# Effective hole mass, effective electron mass and band gap across crystals of 5 elements

Here are 7 crystals of 5 elements with their effective hole mass, effective electron mass and band gap. The values come from rev-vdW-DF2 calculations run in CP2K 2026.2. Structural relaxation was done separately, with PBE, before any of these values were calculated. The mean atomic mass is taken from the formula, not from any of the calculations.

<table>
<tr><th>crystal</th><th>mean atomic mass (u)</th><th>hole mass (mₑ)</th><th>electron mass (mₑ)</th><th>band gap (eV)</th></tr>
<tr><td>NaCa2LaTi4O12 (P-42m)</td><td>31.28</td><td>1.85</td><td>0.67</td><td>1.858</td></tr>
<tr><td>Sc3AlGa2B2N8 (C2)</td><td>27.19</td><td>1.24</td><td>2.87</td><td>2.397</td></tr>
<tr><td>Y3ZnTlAsP3 (R3m)</td><td>78.26</td><td>0.82</td><td>0.72</td><td>0.920</td></tr>
<tr><td>Y3ZnTlAs3P (R3m)</td><td>88.02</td><td>0.80</td><td>0.70</td><td>0.923</td></tr>
<tr><td>Y4Sc2AlInN8 (P1)</td><td>43.71</td><td>0.75</td><td>0.42</td><td>0.958</td></tr>
<tr><td>Al3GaIn2P2N4 (P1)</td><td>41.52</td><td>0.66</td><td>0.16</td><td>1.344</td></tr>
<tr><td>GePb3Te2SeS (Pmm2)</td><td>132.56</td><td>0.21</td><td>0.14</td><td>0.496</td></tr>
</table>

- The largest effective electron mass here belongs to Sc3AlGa2B2N8, at 2.87 mₑ. The smallest effective electron mass belongs to GePb3Te2SeS, at 0.14 mₑ.
- Going up in effective hole mass, the effective electron mass mostly goes up as well: a larger effective hole mass tends to come with a larger effective electron mass.
- A case that breaks the pattern is NaCa2LaTi4O12. Its effective hole mass is larger than that of Y3ZnTlAsP3 (1.85 mₑ vs. 0.82 mₑ), and still its effective electron mass is smaller, 0.67 mₑ against 0.72 mₑ for Y3ZnTlAsP3.